Calculated substitution energy and density of states near the Fermi level for point defects in crystals that contain selenium

Entries: 10 point defects in crystals that contain selenium. Columns: substitution energy and density of states near the Fermi level, as calculated with r2SCAN+D3(BJ) in the unnamed plane-wave code.

| crystal | crystal structure | defect | substitution energy (eV) | DOS within 0.4 eV of the Fermi level (states/eV per atom) |
|---|---|---|---|---|
| TaSe2 | P6_3/mmc | P-doped, cell of 36 atoms | 0.818 | 0.52 |
| NbWSeS3 | Cm | P-doped, cell of 24 atoms | 1.591 | 0.43 |
| Sb8Se3 | R-3m | Br-doped, cell of 33 atoms | -0.012 | 0.24 |
| PtSe2 | CdI2 type | Lu-doped, cell of 27 atoms | -2.528 | 0.21 |
| AgSe | zinc blende | Cd-doped, cell of 32 atoms | -1.501 | 0.77 |
| Bi3Se4 | R-3m | P-doped, cell of 28 atoms | 0.459 | 0.32 |
| Zr2HfTe2Se2S2 | C2 | Ta-doped, cell of 27 atoms | 2.323 | 0.25 |
| PdPt5Se12 | C2/m | Br-doped, cell of 36 atoms | 0.198 | 0.19 |
| AuSe | C2/m | P-doped, cell of 24 atoms | 0.825 | 0.20 |
| Hf2TeSeS2 | P3m1 | Y-doped, cell of 24 atoms | -0.353 | 0.21 |

Across these entries the substitution energy and the density of states near the Fermi level vary without a clear pattern between them. All defects are taken as neutral. Energies refer to exchange of atoms with the pure elements.